# Results for films with (10-10) faces: surface energy and mean nearest-neighbour distance

Listed below are 15 films with (10-10) faces together with their surface energy and mean nearest-neighbour distance. These values were obtained from SevenNet-l3i5 calculations in SevenNet.

| crystal | crystal structure | film | surface energy (J/m²) | mean nearest-neighbour distance (Å) |
|---|---|---|---|---|
| CdS(10-10) | wurtzite | 10.7 Å | 0.30 | 2.51 |
| BaCa2F6(10-10) | P-3m1 | 14.0 Å | 0.49 | 2.34 |
| Lu(10-10) | hcp | 9.1 Å | 0.73 | 3.40 |
| LaYO3(10-10) | R32 | 6.9 Å | 0.74 | 2.21 |
| Sc(10-10) | hcp | 11.5 Å | 1.21 | 3.20 |
| MgO(10-10) | wurtzite | 11.4 Å | 1.24 | 1.95 |
| CoSn(10-10) | P6/mmm | 6.0 Å | 1.28 | 2.55 |
| Zr2InC(10-10) | P6_3/mmc | 11.5 Å | 1.47 | 2.48 |
| GaN(10-10) | wurtzite | 8.3 Å | 1.52 | 1.90 |
| NbSiC2(10-10) | P6_3mc | 11.0 Å | 1.58 | 1.92 |
| FeSi(10-10) | NiAs type | 4.8 Å | 1.81 | 2.25 |
| Co(10-10) | hcp | 10.8 Å | 2.12 | 2.45 |
| Ni(10-10) | hcp | 6.5 Å | 2.12 | 2.44 |
| TiNbAl2Ru4(10-10) | R-3m | 5.0 Å | 2.42 | 2.49 |
| Ru(10-10) | hcp | 9.3 Å | 2.83 | 2.66 |

Within this set of crystals, the surface energy shows no evident dependence on the mean nearest-neighbour distance. At 2.83 J/m², the surface energy of Ru(10-10) is the highest in this set. That of CdS(10-10), at 0.30 J/m², is the lowest.